The table lists the bulk modulus, maximum zone-centre phonon frequency without LO shift and longitudinal speed of sound of 20 crystals of four elements. All values were calculated with SevenNet-l3i5 in SevenNet.

| crystal | bulk modulus (GPa) | max. phonon at Γ, no LO shift (cm⁻¹) | longitudinal speed of sound (km/s) |
|---|---|---|---|
| ZrHfNbN3 (I4mm) | 270.0 | 532.6 | 6.56 |
| Ti2NbCo8W (Pmm2) | 206.1 | 345.7 | 5.62 |
| HfTiSn2O8 (C2/m) | 189.7 | 733.6 | 6.79 |
| NbVSi3C5 (P3m1) | 189.0 | 829.9 | 8.15 |
| AlGaCoPd (P4mm) | 181.0 | 304.1 | 5.32 |
| RbLaRu2O6 (P4/mmm) | 167.9 | 531.1 | 6.12 |
| NiPd2RuSi4 (Pm) | 167.6 | 393.1 | 5.64 |
| Li2NbAsO6 (R-3) | 164.2 | 820.8 | 8.13 |
| Zn2GePbO6 (R3) | 159.8 | 591.0 | 5.72 |
| ScAlCu2O4 (P-3m1) | 147.7 | 747.2 | 6.77 |
| MgIn2GeO6 (R3) | 143.3 | 625.5 | 6.27 |
| Al4SeCN2 (I-42m) | 135.4 | 801.3 | 7.79 |
| TiTaAl5Co (P4/mmm) | 124.7 | 352.2 | 5.27 |
| CaHf2SnO6 (Amm2) | 110.7 | 737.1 | 4.97 |
| MgZn3Cd2O6 (R3) | 109.6 | 542.9 | 5.27 |
| Sc2CoRuO6 (C2/m) | 87.5 | 594.9 | 5.11 |
| CaSnBi2O6 (R-3) | 72.7 | 586.1 | 4.22 |
| Zn2Hg3Se2S3 (R3m) | 51.9 | 293.9 | 3.39 |
| BaNaVF6 (P312) | 44.8 | 503.2 | 4.41 |
| SiGeAs2O (Cc) | 12.7 | 760.1 | 2.68 |

Where the bulk modulus is higher, the longitudinal speed of sound is mostly higher too. Compare Ti2NbCo8W with Al4SeCN2. With 206.1 GPa against 135.4 GPa, Ti2NbCo8W has the higher bulk modulus. Its longitudinal speed of sound, however, is lower, at 5.62 km/s against 7.79 km/s. Likewise, AlGaCoPd has a higher bulk modulus than ScAlCu2O4 (181.0 GPa against 147.7 GPa), while its longitudinal speed of sound is lower (5.32 km/s against 6.77 km/s). At one end of the longitudinal speed of sound column stands NbVSi3C5 with 8.15 km/s. At the other end stands SiGeAs2O with 2.68 km/s. Of the crystals listed, 4 contain niobium. Their mean longitudinal speed of sound is 7.12 km/s, while the remaining crystals average 5.36 km/s.